For 8 indium-doped crystals, the maximum atomic spin moment and gap between filled and empty levels were calculated with HSE06 using VASP, and the results are gathered in the following table. The geometries were not relaxed anew here, but taken from an earlier relaxation with PBE.

| crystal | crystal structure | defect | max. spin moment of an atom (μB) | gap between filled and empty levels (eV) |
|---|---|---|---|---|
| SnSiO4 | C222_1 | In-doped, cell of 24 atoms | 0.342 | 0.38 |
| MgTe | wurtzite | In-doped, cell of 36 atoms | 0.246 | 0.27 |
| CuAgHgI4 | P222 | In-doped, cell of 28 atoms | 0.237 | 0.22 |
| GeSnSe4 | I-4 | In-doped, +1.5% biaxial strain in the (001) plane, cell of 30 atoms | 0.082 | 0.21 |
| Si3Ge3N8 | Cc | In-doped, cell of 28 atoms | 0.219 | 0.00 |
| HfO2 | P4_2/nmc | In-doped, cell of 24 atoms | 0.070 | 0.00 |
| HfSiO4 | F-43m | In-doped, cell of 24 atoms | 0.102 | 0.00 |
| ZnGa2Se4 | I-4 | In-doped, +3% biaxial strain in the (001) plane, cell of 35 atoms | 0.113 | 0.00 |

Looking across the table, the maximum atomic spin moment is mostly larger where the gap between filled and empty levels is larger, even if this does not hold for every pair of crystals. An exception can be seen in In-doped GeSnSe4 compared with In-doped Si3Ge3N8, since In-doped GeSnSe4 has a larger gap between filled and empty levels (0.21 eV as opposed to 0.00 eV) but a smaller maximum atomic spin moment (0.082 μB as opposed to 0.219 μB).